For 11 films with (001) faces, the surface energy and mean nearest-neighbour distance were calculated with MACE-MPA-0 in MACE 0.3.16, and the results are collected below.

```
crystal       crystal structure    film  surface energy (J/m²)  mean nearest-neighbour distance (Å)
Sc2AlN3(001)               Immm   4.6 Å                  2.758                                 2.09
TiSi2(001)                 Fddd   4.3 Å                  1.724                                 2.54
Al2SiO5(001)               Cmcm  13.6 Å                  1.478                                 1.78
LaMg2Ni(001)               Cmcm  12.4 Å                  0.995                                 2.73
NiCu2Sn(001)               Cmcm   8.7 Å                  0.964                                 2.60
Zr3HfO8(001)               Immm  10.4 Å                  0.893                                 2.05
LuScO3(001)                C2/m  17.6 Å                  0.855                                 2.12
InAs(001)                  Pa-3   3.8 Å                  0.276                                 2.63
PbTe(001)             rock salt   9.8 Å                  0.187                                 3.20
AgCl(001)             rock salt  16.6 Å                  0.144                                 2.79
Hg(001)                     bcc   9.4 Å                  0.096                                 3.45
```

The surface energy and the mean nearest-neighbour distance largely run against each other: a higher surface energy usually comes with a smaller mean nearest-neighbour distance. Not every pair fits, however. Compared with Zr3HfO8(001), TiSi2(001) has the higher surface energy, 1.724 J/m² against 0.893 J/m², and still its mean nearest-neighbour distance of 2.54 Å is larger than the 2.05 Å of Zr3HfO8(001).